### Formation energy and mean nearest-neighbour distance of crystals that contain selenium

We calculate the formation energy and mean nearest-neighbour distance of 7 crystals that contain selenium with PBEsol, running GPAW 26.7.0, and collect the results in this table. The formula alone fixes the mean atomic mass, so this column is not a calculated result.

| crystal | formation energy (eV/atom) | mean atomic mass (u) | mean nearest-neighbour distance (Å) |
|---|---|---|---|
| ScBSe3 (I-4m2) | -0.6878 | 58.5 | 2.296 |
| MgHg2SeS2 (I-4m2) | -0.6138 | 94.8 | 2.523 |
| Ba5TeSe4 (I4/m) | -1.9765 | 113.0 | 3.262 |
| SrGeSe3 (cubic perovskite) | -0.7010 | 79.4 | 2.719 |
| Cd3SeS2 (Cmc2_1) | -0.6145 | 80.1 | 2.537 |
| GaInTeSe (Ima2) | -0.3585 | 97.8 | 2.696 |
| ZrHfSnSe6 (P3m1) | -0.7634 | 95.8 | 2.729 |

A larger mean nearest-neighbour distance generally goes with a lower formation energy in this table. GaInTeSe and ScBSe3 run against this tendency: GaInTeSe has the larger mean nearest-neighbour distance (2.696 Å against 2.296 Å), yet its formation energy is higher (-0.3585 eV/atom against -0.6878 eV/atom). The formation energy ranges from -1.9765 eV/atom for Ba5TeSe4 to -0.3585 eV/atom for GaInTeSe. Whether all of these crystals can be made lies outside what these calculations show. Some are known only on paper.